# Table of band gap and shear modulus for crystals of four elements

The table below lists the band gap and shear modulus of 8 crystals of four elements, as calculated with rev-vdW-DF2 in VASP 6.6.1.

| crystal | band gap (eV) | shear modulus (GPa) |
|---|---|---|
| AgCNO (P2_1/m) | 3.1 | 6.0 |
| KNaAl2Te4 (I422) | 1.4 | 14.0 |
| AlSiPS (P3m1) | 0.9 | 23.0 |
| AlGaIn2Te4 (P3m1) | 0.4 | 13.6 |
| PdPtSe2S2 (P2_1) | 0.1 | 21.3 |
| TiWSe2S2 (P3m1) | 0.0 | 28.1 |
| Zr2TiVS8 (P-3m1) | 0.0 | 28.5 |
| ZrSnSe2S2 (Pm) | 0.0 | 16.2 |

A tendency can be seen in the table: a higher shear modulus mostly comes with a smaller band gap. An exception is AlSiPS. Its shear modulus of 23.0 GPa exceeds the 16.2 GPa of ZrSnSe2S2, but its band gap, 0.9 eV, is larger than that of ZrSnSe2S2, 0.0 eV. Averaged over the 5 crystals that contain sulfur, the shear modulus is 23.4 GPa. For the remaining crystals the mean is 11.2 GPa. The highest shear modulus is found for Zr2TiVS8 and the lowest for AgCNO.